The table below collects the density, volume per atom and band gap for 13 crystals of three elements, computed with revPBE+D3 in SIESTA 5.4.2. Mean atomic mass is different: there is no calculation behind it, just the chemical formula.

```
crystal          structure  density (g/cm³)  mean atomic mass (u)  volume per atom (Å³)  band gap (eV)
Al2InBi3              P3m1            6.326                 132.6                  34.8            0.0
ZnPbTe2              P-4m2            5.790                 131.9                  37.8            0.6
MgHgI4              P2_1/m            5.035                 122.1                  40.3            1.9
Ga2TeSe                R3m            5.013                  86.5                  28.7            0.3
InCuSe2              I-42d            5.636                  84.1                  24.8            0.0
Zn3CdSe4                Pm            5.306                  78.1                  24.4            1.3
Ga7As2P5               R3m            4.342                  56.6                  21.7            1.2
Ga4AsP3              P-43m            4.311                  55.8                  21.5            1.4
Zn3CdS4                 Pm            4.330                  54.6                  20.9            2.1
Al2SbP                  Cm            3.480                  51.7                  24.7            0.9
RbCdF3    cubic perovskite            4.545                  51.0                  18.6            3.4
Al5SbP4                I-4            2.866                  38.1                  22.1            1.4
Al4GeO8               C2/m            3.910                  23.7                  10.1            3.7
```

There's a trend here: go to a higher mean atomic mass and the volume per atom tends to be larger too. Take Ga7As2P5 and Al2SbP, though. The mean atomic mass of Ga7As2P5 is higher, 56.6 u to 51.7 u, but its volume per atom, at 21.7 Å³, is smaller than the 24.7 Å³ of Al2SbP.